VASP calculations with optB88-vdW gave the density of states near the Fermi level and work function of the 9 films that contain carbon set out in the table. These runs used structures relaxed previously with PBEsol.

| crystal | crystal structure | film | DOS within 0.2 eV of the Fermi level (states/eV per atom) | work function (eV) |
|---|---|---|---|---|
| SiGePbC(11-20) | P3m1 | 5.7 Å | 0.40 | 5.01 |
| Ta3V2C5(001) | – | 11 Å, V at the surface | 0.47 | 4.64 |
| TaC(110) | rock salt | 9.4 Å | 0.40 | 4.32 |
| Ta2NbC3(100) | C2/m | 20.0 Å | 0.28 | 3.92 |
| Ta3Nb2C5(001) | – | 11 Å, Nb at the surface | 0.34 | 3.91 |
| Ta2VC3(010) | Immm | 4.4 Å | 0.46 | 3.82 |
| Zr3CN2(10-10) | P-3m1 | 11.3 Å | 0.34 | 3.81 |
| ZrWC2(11-20) | P-6m2 | 9.1 Å | 0.64 | 3.69 |
| HfTaC2(110) | P4/mmm | 4.5 Å | 0.31 | 3.31 |

In this table there is no clear relation between density of states near the Fermi level and work function. The highest density of states near the Fermi level in the table belongs to ZrWC2(11-20) (0.64 states/eV per atom), and the lowest to Ta2NbC3(100) (0.28 states/eV per atom).